Crystals of space group Pmmm that contain iridium, calculated lattice parameters a

The following table contains calculated lattice parameters a for 12 crystals of space group Pmmm that contain iridium. The calculations used PBEsol as implemented in VASP. The mean atomic mass is determined by the formula and requires no calculation.

```
crystal,a (Å),mean atomic mass (u)
Au3Pd3Ir4,2.76,168
PdIr,2.72,149
RhIr,2.69,148
Ta2AlIr,2.85,145
NbCoIrRu,3.76,111
Al8Co3Ir5,2.94,85
Al4NiIr2Ru,2.96,82
HfIr2WO8,3.13,73
NiIr3Si8,3.95,72
NbVIr2O8,3.08,55
HfNbVIrO8,3.12,54
Co2IrRuSi8,3.77,53
```

Of the crystals listed, NiIr3Si8 has the largest lattice parameter a (3.95 Å) and RhIr the smallest (2.69 Å). Crystals with a higher mean atomic mass generally have a smaller lattice parameter a.

Although NbCoIrRu has a higher mean atomic mass than NbVIr2O8 (111 u and 55 u), its lattice parameter a of 3.76 Å is larger than the 3.08 Å of NbVIr2O8. The mean lattice parameter a is 3.50 Å for the 3 crystals that contain ruthenium and 3.03 Å for the rest. HfNbVIrO8 and Co2IrRuSi8 differ little in mean atomic mass, 54 u compared with 53 u, but considerably in lattice parameter a, 3.12 Å compared with 3.77 Å.